Band gap, surface energy and density of states near the Fermi level across films with (100) faces that contain selenium

This table holds calculated values of band gap, surface energy and density of states near the Fermi level for 8 films with (100) faces that contain selenium. The calculations used PBE and were run in VASP.

```json
[
  {"crystal": "Ta2Se(100)", "crystal structure": "P4/nmm", "film": "6.7 Å", "band gap (eV)": 0.000, "surface energy (J/m²)": 1.8, "DOS within 0.2 eV of the Fermi level (states/eV per atom)": 0.929},
  {"crystal": "Ti2SeS(100)", "crystal structure": "Imm2", "film": "8.4 Å", "band gap (eV)": 0.000, "surface energy (J/m²)": 1.3, "DOS within 0.2 eV of the Fermi level (states/eV per atom)": 0.827},
  {"crystal": "Cu3Se2(100)", "crystal structure": "P-42_1m", "film": "6.4 Å", "band gap (eV)": 0.000, "surface energy (J/m²)": 0.9, "DOS within 0.2 eV of the Fermi level (states/eV per atom)": 0.802},
  {"crystal": "Cu3SbSe4(100)", "crystal structure": "I-42m", "film": "8.6 Å", "band gap (eV)": 0.000, "surface energy (J/m²)": 0.5, "DOS within 0.2 eV of the Fermi level (states/eV per atom)": 0.708},
  {"crystal": "CuSe2(100)", "crystal structure": "Pnnm", "film": "5.1 Å", "band gap (eV)": 0.000, "surface energy (J/m²)": 0.3, "DOS within 0.2 eV of the Fermi level (states/eV per atom)": 0.619},
  {"crystal": "MgCu2SnSe4(100)", "crystal structure": "C2/m", "film": "12.6 Å", "band gap (eV)": 0.000, "surface energy (J/m²)": 0.3, "DOS within 0.2 eV of the Fermi level (states/eV per atom)": 0.394},
  {"crystal": "PdSe2(100)", "crystal structure": "Pa-3", "film": "12.4 Å", "band gap (eV)": 0.000, "surface energy (J/m²)": 0.2, "DOS within 0.2 eV of the Fermi level (states/eV per atom)": 0.456},
  {"crystal": "AgTe2Se(100)", "crystal structure": "I4/mmm", "film": "8.8 Å", "band gap (eV)": 0.000, "surface energy (J/m²)": 0.2, "DOS within 0.2 eV of the Fermi level (states/eV per atom)": 0.514}
]
```

Crystals with a higher density of states near the Fermi level mostly have a higher surface energy as well. An exception appears between AgTe2Se(100) (density of states near the Fermi level 0.514 states/eV per atom, surface energy 0.2 J/m²) and MgCu2SnSe4(100) (density of states near the Fermi level 0.394 states/eV per atom, surface energy 0.3 J/m²). The density of states near the Fermi level is higher for AgTe2Se(100), but its surface energy is lower.